The density, formation energy, lattice parameter a and band gap of crystals of space group F-43m that contain oxygen

The table lists the density, formation energy, lattice parameter a and band gap of 9 crystals of space group F-43m that contain oxygen. The values were calculated with PBE in Quantum ESPRESSO.

```
crystal     density (g/cm³)  formation energy (eV/atom)   a (Å)  band gap (eV)
NaLiTi4O8               3.7                       -2.80  8.5900           0.00
BaCaYAsO6               5.3                       -2.49  8.1683           3.50
SrZrTiSnO6              5.5                       -2.73  8.1069           2.34
RbSrLaTeO6              5.5                       -2.12  8.6391           2.89
LiLaHfTiO6              6.1                       -3.04  7.9946           2.45
NaLaHfTiO6              6.2                       -3.08  8.0155           2.44
SrZrHfPbO6              7.6                       -2.89  8.3307           3.01
LiGaIr4O8               9.9                       -0.74  8.6905           0.26
InAgIr4O8              10.2                       -0.51  9.0110           0.00
```

Most crystals with a larger lattice parameter a also show a higher formation energy. NaLiTi4O8 and BaCaYAsO6 are an exception. NaLiTi4O8 has the larger lattice parameter a (8.5900 Å against 8.1683 Å). Yet its formation energy is lower, at -2.80 eV/atom against -2.49 eV/atom. The comparison of SrZrHfPbO6 with SrZrTiSnO6 also runs against the tendency. The lattice parameter a of SrZrHfPbO6 is 8.3307 Å, and that of SrZrTiSnO6 is 8.1069 Å. The formation energy of SrZrHfPbO6, however, is lower, at -2.89 eV/atom compared with -2.73 eV/atom. Averaged over the 3 crystals that contain hafnium, the lattice parameter a is 8.1136 Å. Averaged over the others, it is 8.5343 Å. The lattice parameter a ranges from 7.9946 Å for LiLaHfTiO6 to 9.0110 Å for InAgIr4O8.